The transverse speed of sound, band gap, longitudinal speed of sound and Poisson's ratio shown here were obtained from PBEsol calculations in the unnamed plane-wave code for 20 crystals that contain sulfur.

```
crystal            transverse speed of sound (km/s)  band gap (eV)  longitudinal speed of sound (km/s)  Poisson's ratio
TlAgS (Pnma)                                  1.246            0.3                                 2.5           0.3297
Ge3SnSe2S6 (P1)                               1.732            1.8                                 3.0           0.2456
CdAu2PbTeS3 (Cm)                              1.080            0.0                                 3.1           0.4304
LiIn2BiS2 (I-4m2)                             1.563            0.0                                 3.1           0.3324
Cd3HgTe3S (R3m)                               1.505            0.2                                 3.2           0.3538
ZnHg3Te2S2 (Cm)                               1.506            0.0                                 3.2           0.3539
CdAg2PbTeS3 (Cm)                              1.449            0.0                                 3.4           0.3890
CdHg4S5 (I-4m2)                               1.506            0.0                                 3.4           0.3782
Cd5Se4S (R3m)                                 1.695            0.5                                 3.7           0.3655
Cd2SeS (Cm)                                   1.744            0.8                                 3.8           0.3696
CsLuS2 (R-3m)                                 2.271            1.8                                 3.9           0.2405
GaCd2AgSeS3 (Cm)                              1.924            0.7                                 4.2           0.3641
BeCd3Se2S2 (Cmm2)                             2.091            1.3                                 4.3           0.3410
ZnCu2PbS4 (I-42m)                             2.127            0.0                                 4.4           0.3485
Cd2SO (P4/mmm)                                2.470            0.0                                 4.8           0.3198
CaMgAlAgS4 (I-4)                              2.016            2.1                                 5.0           0.4038
Al2Cu2TeS3 (C2)                               2.777            1.1                                 5.4           0.3209
GeS (rock salt)                               3.427            0.0                                 5.6           0.2020
Ga2CuPS2 (I-4m2)                              3.083            0.4                                 5.7           0.2929
ZrS2 (Pca2_1)                                 3.081            0.8                                 5.8           0.3043
```

Of all the crystals in the table, GeS had the highest transverse speed of sound (3.427 km/s), and CdAu2PbTeS3 had the lowest transverse speed of sound (1.080 km/s). Crystals with a higher longitudinal speed of sound tended to have a higher transverse speed of sound as well. This did not hold for CdAg2PbTeS3 and Ge3SnSe2S6. The longitudinal speed of sound of CdAg2PbTeS3 was higher, 3.4 km/s against 3.0 km/s, yet its transverse speed of sound was lower, 1.449 km/s against 1.732 km/s. For the 3 crystals that contain copper, the mean transverse speed of sound came to 2.662 km/s, compared with 1.900 km/s for all the others.